## Calculated minimum direct gaps of crystals of four elements

Calculations with LDA in CP2K yield the minimum direct gaps of the 9 crystals of four elements in the table. Before these calculations, the structures were relaxed with PBEsol. Only the mean atomic mass is taken directly from the formula.

| crystal | structure | minimum direct gap (eV) | mean atomic mass (u) |
|---|---|---|---|
| LaSc3B4O12 | R32 | 4.4 | 25 |
| Sc2Al3GaN6 | Cm | 3.2 | 27 |
| KTi2AlO6 | Amm2 | 3.1 | 26 |
| Na4TiP2O9 | Cmme | 2.8 | 22 |
| Na5InSe2S2 | P2_1 | 1.5 | 45 |
| MgCdSn2O6 | Pmn2_1 | 1.4 | 47 |
| Mg2Zn3PbTe6 | P3m1 | 1.1 | 101 |
| AlGa3In2P6 | Cm | 1.0 | 54 |
| YSc2AlN4 | C2 | 0.2 | 33 |

Of the crystals listed, LaSc3B4O12 has the largest minimum direct gap, at 4.4 eV, and YSc2AlN4 the smallest minimum direct gap, at 0.2 eV. A larger minimum direct gap mostly goes with a lower mean atomic mass. An exception is Sc2Al3GaN6: its minimum direct gap is larger than that of Na4TiP2O9 (3.2 eV against 2.8 eV), yet its mean atomic mass is higher (27 u against 22 u). MgCdSn2O6 likewise departs from the trend. With a larger minimum direct gap than YSc2AlN4 (1.4 eV against 0.2 eV), it has a mean atomic mass that is higher, 47 u against 33 u. Among the crystals, 4 contain oxygen. Their mean minimum direct gap is 2.9 eV, that of the others 1.4 eV.